## A table of band gap, density, volume per atom and density of states near the Fermi level for crystals of space group P4mm

Here we look at 8 crystals of space group P4mm. For each one, LDA calculations in the unnamed code gave the band gap, density, volume per atom and density of states near the Fermi level shown in the table.

| crystal | band gap (eV) | density (g/cm³) | volume per atom (Å³) | DOS within 0.2 eV of the Fermi level (states/eV per atom) |
|---|---|---|---|---|
| YbWSnO6 | 0.0 | 8.08 | 13.059 | 0.693 |
| Cu2Ag2PI | 0.0 | 7.23 | 19.160 | 0.128 |
| TaVSi2As2 | 0.0 | 8.30 | 14.603 | 0.250 |
| CoNiCu2 | 0.0 | 9.73 | 10.442 | 0.729 |
| Cu2Ag2PCl | 0.0 | 7.19 | 15.757 | 0.147 |
| Zr2InAg | 0.0 | 8.34 | 20.178 | 0.826 |
| Hf2InAg | 0.0 | 12.29 | 19.580 | 0.675 |
| Cu2Ag2PBr | 0.0 | 7.26 | 17.287 | 0.240 |

Among these crystals, Cu2Ag2PCl has the lowest density (7.19 g/cm³) and Hf2InAg the highest (12.29 g/cm³). There is a clear tendency in the table. Crystals whose density of states near the Fermi level is higher usually have a density that is higher.

Hf2InAg and Zr2InAg break the rule: Zr2InAg has a higher density of states near the Fermi level (0.826 states/eV per atom against 0.675 states/eV per atom) and still a lower density (8.34 g/cm³ against 12.29 g/cm³). Not every group series is steady: Cu2Ag2PCl 7.19 g/cm³, Cu2Ag2PBr 7.26 g/cm³, Cu2Ag2PI 7.23 g/cm³. Here the density neither rises nor falls all the way.